## Molybdenum vacancies: outward shift of the neighbours, defect formation energy and maximum shift of a host atom

For 12 molybdenum vacancies, outward shift of the neighbours, defect formation energy and maximum shift of a host atom were calculated with r2SCAN+rVV10 in VASP 6.6.1 and are tabulated below.

| crystal | crystal structure | defect | mean outward shift of neighbours (Å) | defect formation energy (eV) | max. shift of a host atom (Å) |
|---|---|---|---|---|---|
| MoSe2 | P6_3/mmc | Mo vacancy, cell of 23 atoms | -0.04 | 5.62 | 0.04 |
| TiMoTe4 | P-6m2 | Mo vacancy, cell of 23 atoms | -0.02 | 3.31 | 0.05 |
| VMo3Te7Se | P3m1 | Mo vacancy (site 2 of 3), cell of 35 atoms | -0.06 | 3.79 | 0.07 |
| TiMo3Te6Se2 | P3m1 | Mo vacancy (site 3 of 3), cell of 35 atoms | -0.07 | 3.75 | 0.08 |
| Mo4Te6SeS | P3m1 | Mo vacancy (site 2 of 4), cell of 35 atoms | -0.09 | 3.57 | 0.11 |
| Mo2TeSe2S | P3m1 | Mo vacancy (next to 3 S and 3 Se), cell of 23 atoms | 0.03 | 5.91 | 0.13 |
| MoTeSe | P6_3mc | Mo vacancy, cell of 23 atoms | -0.05 | 4.02 | 0.14 |
| WMo3Te6Se2 | P3m1 | Mo vacancy (site 1 of 3), cell of 35 atoms | 0.05 | 3.90 | 0.25 |
| WMo3Te8 | Pmm2 | Mo vacancy (site 2 of 3), cell of 23 atoms | -0.06 | 3.34 | 0.27 |
| ZrMoTe2Se2 | Pm | Mo vacancy, cell of 23 atoms | -0.01 | 3.32 | 0.35 |
| TiMo3Se4S4 | Pmm2 | Mo vacancy (site 1 of 3), cell of 23 atoms | 0.10 | 2.90 | 1.03 |
| WMo3Te5S3 | Cm | Mo vacancy (site 3 of 3), cell of 23 atoms | -0.14 | 4.77 | 1.93 |

Extremes of maximum shift of a host atom: the Mo vacancy in WMo3Te5S3 at 1.93 Å and the Mo vacancy in MoSe2 at 0.04 Å. Here the maximum shift of a host atom does not follow the defect formation energy in any evident way. The mean maximum shift of a host atom is 0.80 Å for the 4 crystals that contain sulfur and 0.16 Å for all others.